The table lists minimum direct gaps for 10 crystals of space group Cmc2_1, calculated with LDA in SIESTA. Before these calculations, each structure was relaxed with PBE. The atomic mass column is taken from the chemical formula alone.

```json
[
  {"crystal": "SrMgF4", "minimum direct gap (eV)": 6.41, "mean atomic mass (u)": 31.3},
  {"crystal": "GePbO2", "minimum direct gap (eV)": 1.78, "mean atomic mass (u)": 78.0},
  {"crystal": "TaAlO4", "minimum direct gap (eV)": 3.27, "mean atomic mass (u)": 45.3},
  {"crystal": "AlIn2N3", "minimum direct gap (eV)": 0.99, "mean atomic mass (u)": 49.8},
  {"crystal": "GaIn2N3", "minimum direct gap (eV)": 0.27, "mean atomic mass (u)": 56.9},
  {"crystal": "ZnGeO2", "minimum direct gap (eV)": 2.03, "mean atomic mass (u)": 42.5},
  {"crystal": "MgGeO2", "minimum direct gap (eV)": 2.32, "mean atomic mass (u)": 32.2},
  {"crystal": "Al3PN2", "minimum direct gap (eV)": 2.49, "mean atomic mass (u)": 23.3},
  {"crystal": "Si2N2O", "minimum direct gap (eV)": 4.85, "mean atomic mass (u)": 20.0},
  {"crystal": "GaIn2P3", "minimum direct gap (eV)": 0.66, "mean atomic mass (u)": 65.4}
]
```

The largest minimum direct gap belongs to SrMgF4 (6.41 eV), the smallest to GaIn2N3 (0.27 eV). Crystals with a larger minimum direct gap mostly have a lower mean atomic mass. The trend fails for GePbO2 against GaIn2N3. Minimum direct gap: 1.78 eV and 0.27 eV. Mean atomic mass: 78.0 u and 56.9 u. So GePbO2 has the larger minimum direct gap, yet its mean atomic mass is higher. Mean minimum direct gap: 0.64 eV for the 3 crystals that contain indium, 3.31 eV for the rest.